## Crystals of space group Imm2 that contain nitrogen, calculated band gaps

For 7 crystals of space group Imm2 that contain nitrogen, the band gaps were calculated with PBE in ABINIT and are given in the table. All calculations use structures relaxed earlier with PBEsol. Unlike the other columns, the mean atomic mass needs no calculation beyond the formula.

\begin{tabular}{lrr}
\hline
crystal & band gap (eV) & mean atomic mass (u) \\
\hline
Al2B3N5 & 3.081 & 16 \\
B3P2N & 0.667 & 18 \\
Sc2AlIn2N5 & 1.531 & 42 \\
Sc2GaIn2N5 & 1.114 & 46 \\
YSc2In2N5 & 1.022 & 48 \\
HfTaNbN3 & 0.000 & 82 \\
HfTaWN3 & 0.000 & 98 \\
\hline
\end{tabular}

As a rule, a larger band gap goes with a lower mean atomic mass, though not in every case. An exception: Sc2GaIn2N5, with band gap 1.114 eV, has a mean atomic mass of 46 u, while B3P2N, with band gap 0.667 eV, has 18 u. So Sc2GaIn2N5 has the larger band gap, but its mean atomic mass is higher.